Calculated maximum zone-centre phonon frequency without LO shift and mean nearest-neighbour distance of crystals that contain calcium

This table gives calculated maximum zone-centre phonon frequency without LO shift and mean nearest-neighbour distance for 8 crystals that contain calcium. The calculations used MACE-MPA-0 and were run in MACE. The mean atomic mass comes straight from the formula, not from the calculations.

<table>
<tr><th>crystal</th><th>structure</th><th>max. phonon at Γ, no LO shift (cm⁻¹)</th><th>mean nearest-neighbour distance (Å)</th><th>mean atomic mass (u)</th></tr>
<tr><td>Ca6InAg</td><td>P-6m2</td><td>196.9</td><td>3.490</td><td>57.9</td></tr>
<tr><td>CaTi3O6</td><td>P4/mmm</td><td>739.4</td><td>2.095</td><td>28.0</td></tr>
<tr><td>Ba2CaAs2</td><td>Cmc2_1</td><td>197.6</td><td>3.080</td><td>92.9</td></tr>
<tr><td>Ca2TiSnO6</td><td>R3m</td><td>806.9</td><td>2.061</td><td>34.3</td></tr>
<tr><td>Ca2TiSnO6</td><td>Fm-3m</td><td>833.5</td><td>2.126</td><td>34.3</td></tr>
<tr><td>Ca2HfTiO6</td><td>P4/mmm</td><td>823.6</td><td>2.122</td><td>40.3</td></tr>
<tr><td>Ca3ZrTi2O9</td><td>P4/mmm</td><td>839.4</td><td>2.113</td><td>30.1</td></tr>
<tr><td>Ca2LaNbO6</td><td>P4/mmm</td><td>733.4</td><td>2.250</td><td>40.8</td></tr>
</table>

- On the whole, the mean nearest-neighbour distance and the mean atomic mass rise together, though not in every case.
- The tendency does not hold for Ca3ZrTi2O9 and Ca2TiSnO6 (R3m). With 2.113 Å, Ca3ZrTi2O9 has a larger mean nearest-neighbour distance than Ca2TiSnO6 (R3m) (2.061 Å), while its mean atomic mass, 30.1 u, is lower than that of Ca2TiSnO6 (R3m) (34.3 u).
- The largest mean nearest-neighbour distance belongs to Ca6InAg (3.490 Å), the smallest mean nearest-neighbour distance to Ca2TiSnO6 (R3m) (2.061 Å).